### Table of electron affinity and ionisation energy for sheets that contain tellurium

Values of electron affinity and ionisation energy are given for 12 sheets that contain tellurium. They were obtained from HSE06 calculations run in VASP. The atomic positions and cell shapes come from an earlier relaxation with rev-vdW-DF2.

<table>
<tr><th>crystal</th><th>form</th><th>electron affinity (eV)</th><th>ionisation energy (eV)</th></tr>
<tr><td>PbBi2Te4</td><td>parallel, Te over Te</td><td>4.31</td><td>5.623</td></tr>
<tr><td>Sb4Te3Se3</td><td>single layer</td><td>4.46</td><td>5.425</td></tr>
<tr><td>GeBiSbTe4</td><td>single layer</td><td>4.09</td><td>5.324</td></tr>
<tr><td>ZnBi2Te4</td><td>single layer</td><td>4.30</td><td>5.266</td></tr>
<tr><td>VTe2</td><td>single layer</td><td>4.60</td><td>5.233</td></tr>
<tr><td>MoTe2</td><td>4 layers</td><td>3.86</td><td>5.123</td></tr>
<tr><td>GeSb2Te4</td><td>single layer</td><td>4.04</td><td>5.065</td></tr>
<tr><td>Sb2Te2Se</td><td>2 layers</td><td>4.58</td><td>5.064</td></tr>
<tr><td>SnSb2Te4</td><td>single layer</td><td>4.23</td><td>5.045</td></tr>
<tr><td>WMoTe4</td><td>3 layers</td><td>3.71</td><td>5.015</td></tr>
<tr><td>WTe2</td><td>turned 180°, Te over W</td><td>3.48</td><td>4.977</td></tr>
<tr><td>Ge2TeSe</td><td>2 layers</td><td>3.69</td><td>4.371</td></tr>
</table>

The table shows a broad positive relation between ionisation energy and electron affinity: a higher ionisation energy usually accompanies a larger electron affinity. The trend does not hold for GeBiSbTe4 relative to Sb2Te2Se: ionisation energy 5.324 eV against 5.064 eV, electron affinity 4.09 eV against 4.58 eV. The crystal with the higher ionisation energy thus has the smaller electron affinity. Another exception concerns PbBi2Te4 and VTe2. Although PbBi2Te4 has a higher ionisation energy than VTe2 (5.623 eV against 5.233 eV), its electron affinity is smaller: 4.31 eV against 4.60 eV. Mean ionisation energy: 5.404 eV for the 3 crystals that contain bismuth, 5.035 eV for the rest. No crystal in the table exceeds PbBi2Te4 in ionisation energy (5.623 eV), and none falls below Ge2TeSe (4.371 eV).